We calculated the exciton binding energy and energy of the first bright exciton of 8 crystals that contain oxygen with HSE06+BSE in VASP, and the table summarizes the results. Before these calculations, the structures were relaxed with a different method, HSE06+D3.

| crystal | binding energy of the lowest direct exciton (eV) | first bright exciton (eV) |
|---|---|---|
| ZrW2O8 (P-3m1) | 1.16 | 4.080 |
| ZrWMoO8 (P3m1) | 1.31 | 3.668 |
| H4CN2O (P-42_1m) | 2.40 | 5.435 |
| H4CN2O (P2_1/c) | 2.00 | 4.781 |
| ZrMo2O8 (P-3m1) | 1.26 | 3.684 |
| TeCO (R3m) | 2.81 | 3.313 |
| FeC5O5 (C2/c) | 2.95 | 2.333 |
| RuC3Br2O3 (C2/m) | 1.70 | 2.325 |

Knowing the exciton binding energy of a crystal in this table tells you little about its energy of the first bright exciton. The exciton binding energy ranges from 1.16 eV for ZrW2O8 to 2.95 eV for FeC5O5.